Density and minimum direct gap in a set of crystals that contain silicon

This table covers density and minimum direct gap for 13 crystals that contain silicon. The numbers come from calculations. They were run in VASP with r2SCAN.

| crystal | structure | density (g/cm³) | minimum direct gap (eV) |
|---|---|---|---|
| Ba2Si | antifluorite | 3.9 | 0.182 |
| Si3SnO8 | P3 | 2.6 | 4.204 |
| SiO2 | P4_32_12 | 2.3 | 6.341 |
| ThHfSi2O8 | I-4m2 | 6.8 | 5.491 |
| Hf3Si6Ge3N16 | P1 | 5.5 | 3.448 |
| BaTiSi3O9 | P-6c2 | 3.7 | 3.735 |
| TiSiO4 | C2 | 2.2 | 4.147 |
| Si2GeSn | Pmm2 | 4.3 | 0.541 |
| Si11Ge | P-4m2 | 2.6 | 0.837 |
| Si3Ge3N8 | R3 | 4.7 | 3.694 |
| ZrSi2C3 | I-4m2 | 4.1 | 0.551 |
| Si9Ge | R3m | 2.7 | 1.748 |
| Si5Sn | P2_1/m | 3.2 | 0.496 |

Sort the crystals by minimum direct gap. The density then shows no clear order. The top value of the density belongs to ThHfSi2O8: 6.8 g/cm³. The bottom value belongs to TiSiO4: 2.2 g/cm³.